## Computed values of effective hole mass, band gap and effective electron mass for crystals that contain arsenic

The table lists the effective hole mass, band gap and effective electron mass of 11 crystals that contain arsenic, as calculated with LDA in Quantum ESPRESSO 7.5. Structural relaxation was carried out in advance with PBE.

```
crystal,hole mass (mₑ),band gap (eV),electron mass (mₑ)
Al3In3SbAs3P2 (P31m),0.10,0.4,0.04
Ga5As2P3 (R3m),0.12,0.6,0.05
AlIn2AsP2 (P3m1),0.11,0.6,0.05
AlGa2As2P (I-4m2),0.13,0.9,0.06
AlCuAsBr (I2_12_12_1),0.71,0.9,0.16
Al3AsP2 (Pmm2),0.41,1.2,0.30
Al4AsP3 (Amm2),0.29,1.2,0.31
BAs (wurtzite),0.30,1.1,0.32
Al2AsP (R3m),0.26,1.3,0.32
Al4As3P (P3m1),0.28,1.5,0.33
PbSbAsO6 (P312),0.67,1.9,0.36
```

Among the crystals listed, AlCuAsBr has the largest effective hole mass, at 0.71 mₑ, and Al3In3SbAs3P2 the smallest, at 0.10 mₑ. Crystals with a larger effective electron mass tend to have a larger effective hole mass as well. Against this trend, the effective hole mass of Al4As3P (0.28 mₑ) is smaller than that of AlCuAsBr (0.71 mₑ), even though the effective electron mass of Al4As3P (0.33 mₑ) is larger than that of AlCuAsBr (0.16 mₑ). A mean effective hole mass of 0.21 mₑ is found for the 8 crystals that contain phosphorus, compared with 0.56 mₑ for the remainder.